For 13 films that contain cadmium, the ionisation energy and surface energy were calculated with PBE using Quantum ESPRESSO 7.5. The results are given in the table.

| crystal | crystal structure | film | ionisation energy (eV) | surface energy (J/m²) |
|---|---|---|---|---|
| ScInCdO4(11-20) | R3m | 7.0 Å | 5.63 | 0.89 |
| CdSnSbP(11-20) | R3m | 6.6 Å | 4.92 | 0.46 |
| Cd4HgS5(11-20) | R3m | 8.4 Å | 5.90 | 0.30 |
| Zn3Cd2TeSe4(100) | Imm2 | 6.3 Å | 5.44 | 0.28 |
| CdPbSeS(11-20) | P3m1 | 8.1 Å | 5.38 | 0.22 |
| Zn4CdTe5(100) | I-4m2 | 8.9 Å | 5.20 | 0.22 |
| ZnCdHgS3(010) | Cm | 4.1 Å | 5.90 | 0.21 |
| Cd5Te2Se2S(11-20) | R3m | 8.9 Å | 5.55 | 0.20 |
| ZnCdTe2(11-20) | P3m1 | 6.7 Å | 5.46 | 0.18 |
| ZnCd3Te2Se2(010) | Cm | 4.4 Å | 5.60 | 0.17 |
| Cd5Te4S(11-20) | R3m | 4.6 Å | 5.51 | 0.15 |
| CdHg4Te5(100) | I-4m2 | 9.4 Å | 5.04 | 0.13 |
| CsCdBr3(10-10) | P6_3/mmc | 20.5 Å | 5.84 | 0.06 |

With ionisation energy values of 5.63 eV and 5.60 eV, ScInCdO4(11-20) and ZnCd3Te2Se2(010) are nearly identical in this respect, yet their surface energy values, 0.89 J/m² and 0.17 J/m², differ clearly. Sorting the crystals by ionisation energy does not produce any clear ordering in surface energy.